Crystals that contain oxygen: volume per atom and elastic constant C11

The table below lists 19 crystals that contain oxygen with their volume per atom and elastic constant C11, all of them calculated with SevenNet-l3i5 in SevenNet.

```
crystal      structure  volume per atom (Å³)  C11 (GPa)
Zr4TiO10          R-3m                10.990      341.4
InRePb2O6        Fm-3m                13.968      221.7
LaTiBiO6          P312                14.743      210.1
LaLuAl2O6        P-3m1                12.511      202.2
Sr2HfTiO6         P4mm                13.383      277.4
Hf2NbO6          P-3m1                10.838      379.0
Sr3MgNb2O9       P-3m1                13.370      226.2
MgAl4CuO8        F-43m                 9.759      245.8
Mg2Zn3O5           R3m                12.347      200.9
Mg6TeSO12          R-3                10.731      240.2
Sr3Fe2NiO6      P4/mmm                14.277      168.8
Al2Ga5BiO12         R3                10.447      306.8
Eu3In2O5F2      I4/mmm                15.916      151.7
Ca2MgTeO6        Fm-3m                12.263      247.6
Ca5Se4O         I4/mmm                24.426       85.6
HfTiInCuO6          R3                12.177      250.1
Sr2Fe2O5        P4/mmm                13.284      225.1
ScInO3            R-3c                12.760      247.9
ZrHfSiGeO8         I-4                10.357      373.5
```

If you sort by elastic constant C11, the volumes per atom tend to drop as you go, so a higher elastic constant C11 mostly goes with a smaller volume per atom. An exception is Zr4TiO10: its elastic constant C11 is higher than that of MgAl4CuO8 (341.4 GPa against 245.8 GPa), yet its volume per atom is larger (10.990 Å³ against 9.759 Å³).

Averaged over the 4 crystals that contain hafnium, the elastic constant C11 is 320.0 GPa. For the remaining ones it is 221.5 GPa. If you run down the column, Hf2NbO6 has the highest elastic constant C11 at 379.0 GPa, and Ca5Se4O has the lowest at 85.6 GPa.